## Comparison of net spin moments per atom across crystals of space group P4/mmm that contain platinum

The table lists the net spin moments per atom of 8 crystals of space group P4/mmm that contain platinum, calculated with WC in SIESTA 5.4.2. Prior to the calculations, each structure was relaxed using PBE. Mean atomic masses are taken from the formulas, not from the calculations.

<table>
<tr><th>crystal</th><th>mean atomic mass (u)</th><th>net moment per atom (μB)</th></tr>
<tr><td>Fe2Ni5Pt3</td><td>99.04</td><td>0.94</td></tr>
<tr><td>FeNi6Pt</td><td>75.39</td><td>0.89</td></tr>
<tr><td>FeNiPt2</td><td>126.17</td><td>1.21</td></tr>
<tr><td>FeAgPt2</td><td>138.47</td><td>1.02</td></tr>
<tr><td>Mn2FePt9</td><td>160.12</td><td>1.09</td></tr>
<tr><td>MnNi6Pt</td><td>75.27</td><td>0.92</td></tr>
<tr><td>CoNi6Pt</td><td>75.77</td><td>0.77</td></tr>
<tr><td>MnFePt6</td><td>160.16</td><td>1.10</td></tr>
</table>

No crystal in the table exceeds the net spin moment per atom of FeNiPt2, which is 1.21 μB. None falls below that of CoNi6Pt, which is 0.77 μB. Crystals with a larger net spin moment per atom tend to have a higher mean atomic mass as well.

Compare FeNiPt2 and Mn2FePt9. The net spin moment per atom is larger for FeNiPt2 (1.21 μB) than for Mn2FePt9 (1.09 μB), while the mean atomic mass is lower for FeNiPt2 (126.17 u) than for Mn2FePt9 (160.12 u). Dividing the table by whether the crystals contain nickel gives 5 crystals with a mean net spin moment per atom of 0.95 μB and a remainder with a mean of 1.07 μB.